### The lattice parameter c and density of states near the Fermi level of crystals of space group P2/m

For this report I calculated the lattice parameter c and density of states near the Fermi level of 12 crystals of space group P2/m, using AM05 in SIESTA, and the results are gathered in the table below. Whether each of these crystals can be made is not something this type of calculation can show, and some of them exist only on paper.

| crystal | c (Å) | DOS within 0.2 eV of the Fermi level (states/eV per atom) |
|---|---|---|
| NiMo3 | 5.141 | 0.90 |
| TiMo7 | 5.181 | 0.53 |
| WMo3 | 5.200 | 0.56 |
| TaMo3 | 5.236 | 0.44 |
| NbMo3 | 5.239 | 0.49 |
| HfTi2TaN4 | 5.309 | 0.40 |
| HfTi2NbN4 | 5.318 | 0.41 |
| ZrHfTi2N4 | 5.381 | 0.38 |
| AgW3 | 5.544 | 0.70 |
| ZrWMo2N4 | 5.739 | 0.43 |
| NiRu | 6.318 | 1.41 |
| RhRu | 6.532 | 1.05 |

Looking at the density of states near the Fermi level, the two ends of the range are NiRu at 1.41 states/eV per atom and ZrHfTi2N4 at 0.38 states/eV per atom. For these crystals, the density of states near the Fermi level and the lattice parameter c seem to vary independently of each other.